Calculated maximum zone-centre phonon frequency without LO shift, bulk modulus and shear modulus of crystals that contain fluorine

All entries in the table come from SevenNet-0 calculations in SevenNet 0.13.0 and give the maximum zone-centre phonon frequency without LO shift, bulk modulus and shear modulus of 12 crystals that contain fluorine.

```
crystal           structure  max. phonon at Γ, no LO shift (cm⁻¹)  bulk modulus (GPa)  shear modulus (GPa)
Sr3CaHF7               Amm2                                   841                  66                   27
CoNiF4                 Cmmm                                   429                  92                   26
RbCaCO3F              P-6m2                                  1410                  49                   23
ThNa2F6               P-62m                                   443                  50                   21
Ca2SbF               P4/mmm                                   186                  43                   20
BaZnNF               P4/nmm                                   412                  63                   19
Ga4P3F3                  Cm                                   433                  47                   18
NaH6SeO6F                R3                                  3224                  35                   17
CsTlF3     cubic perovskite                                   230                  39                   16
CsNaPb2F6                R3                                   350                  31                    9
NaPF6                   R-3                                   759                  16                    9
LiHg5O3F5               R3m                                   458                  50                    8
```

In most cases, the higher the shear modulus, the higher the bulk modulus. Exceptions exist. One is NaH6SeO6F, whose shear modulus of 17 GPa is higher than the 8 GPa of LiHg5O3F5, while its bulk modulus of 35 GPa is lower than the 50 GPa of LiHg5O3F5.

The 3 crystals that contain calcium have a mean shear modulus of 23 GPa, the others one of 16 GPa. The highest shear modulus in the table belongs to Sr3CaHF7 (27 GPa), the lowest shear modulus to LiHg5O3F5 (8 GPa).